Band gap, mean nearest-neighbour distance and density of crystals that contain magnesium

The table below lists band gap, mean nearest-neighbour distance and density for 14 crystals that contain magnesium. All values were calculated with MS-PBEl in VASP.

```
crystal,band gap (eV),mean nearest-neighbour distance (Å),density (g/cm³)
MgCd7Si4 (P-43m),0.0,2.767,5.83
Mg2Si (antifluorite),0.4,2.759,1.97
Mg3Cd5Si4 (P-43m),0.0,2.757,4.77
Mg7CdSi4 (P-43m),0.0,2.750,2.54
MgVSe2 (C2/m),1.1,2.697,4.85
MgSnSe3 (R-3),0.5,2.692,5.03
MgCdS2 (P4/mmm),0.5,2.690,4.28
Mg2TeSe (P-4m2),2.6,2.673,3.46
MgHfSe3 (R-3),1.5,2.664,6.02
MgTiSe3 (R-3),0.7,2.590,4.53
MgSiSe3 (R-3),1.3,2.503,4.47
MgGeAs2 (I-42d),1.0,2.501,4.06
MgVO2 (C2/m),1.2,2.107,4.54
MgO2 (Pa-3),4.5,1.715,3.20
```

Crystals with a larger band gap tend to have a smaller mean nearest-neighbour distance. An exception appears for Mg2TeSe and MgGeAs2, where Mg2TeSe has the larger band gap (2.6 eV against 1.0 eV) but a larger mean nearest-neighbour distance (2.673 Å against 2.501 Å). Likewise, Mg2Si combines a larger band gap than Mg7CdSi4 (0.4 eV compared with 0.0 eV) with a mean nearest-neighbour distance that is larger (2.759 Å compared with 2.750 Å).